# Crystals of space group Cm that contain carbon: calculated volume per atom and formation energy

Calculations with optB88-vdW in SIESTA 5.4.2 provide the volume per atom and formation energy of the 11 crystals of space group Cm that contain carbon compiled below.

| crystal | volume per atom (Å³) | formation energy (eV/atom) |
|---|---|---|
| Hf3Nb3C2N4 | 11.56 | -1.531 |
| Zr2HfMoC2N2 | 12.49 | -0.991 |
| Zr2HfMoC4 | 12.91 | -0.375 |
| Ta3W3C5 | 11.55 | -0.332 |
| TaNb2W3C5 | 11.82 | -0.332 |
| Nb3W3C5 | 11.83 | -0.327 |
| Si3Ge4Sn2C | 22.31 | 0.254 |
| Si3Ge4SnPbC | 22.84 | 0.323 |
| Si3Ge4Pb2C | 22.50 | 0.349 |
| Si4GeC3 | 13.04 | 0.597 |
| GePb4C3 | 21.62 | 0.783 |

The volume per atom of Si3Ge4SnPbC, 22.84 Å³, is the largest volume per atom in the set. At the other end lies Ta3W3C5, with 11.55 Å³. For the majority of entries, a higher formation energy is accompanied by a larger volume per atom. Comparing GePb4C3 with Si3Ge4SnPbC gives a counterexample. The formation energy of GePb4C3 (0.783 eV/atom) exceeds that of Si3Ge4SnPbC (0.323 eV/atom), while the volume per atom of GePb4C3 (21.62 Å³) is smaller than that of Si3Ge4SnPbC (22.84 Å³). The mean volume per atom is 22.32 Å³ among the 3 crystals that contain lead and 13.44 Å³ among the remainder. Whether each of these crystals can actually be made is not shown by such calculations. Some are known only on paper.